We calculated the band gaps of 6 crystals of space group Fmm2 that contain arsenic with r2SCAN, using GPAW 26.7.0, and list them in the table. The mean atomic mass listed here follows from the formula and is not an outcome of the calculations. Calculations of this kind do not tell us whether all of these crystals can actually be made, and some of them exist only on paper.

| crystal | band gap (eV) | mean atomic mass (u) |
|---|---|---|
| Rb2KAsCl3F3 | 3.7 | 44.8 |
| AlIn3As2P2 | 1.1 | 72.9 |
| Al8SbAs4PN2 | 0.8 | 43.5 |
| Al2GaInSb2As2 | 0.6 | 79.0 |
| In2CdSnAs2P2 | 0.5 | 84.1 |
| Cd2SiSnAs4 | 0.0 | 83.9 |

On the whole, the mean atomic mass is lower where the band gap is larger, although the rule is not strict. Not every pair fits, however. Compared with Al8SbAs4PN2, Rb2KAsCl3F3 has the larger band gap, 3.7 eV against 0.8 eV, and still its mean atomic mass of 44.8 u is higher than the 43.5 u of Al8SbAs4PN2.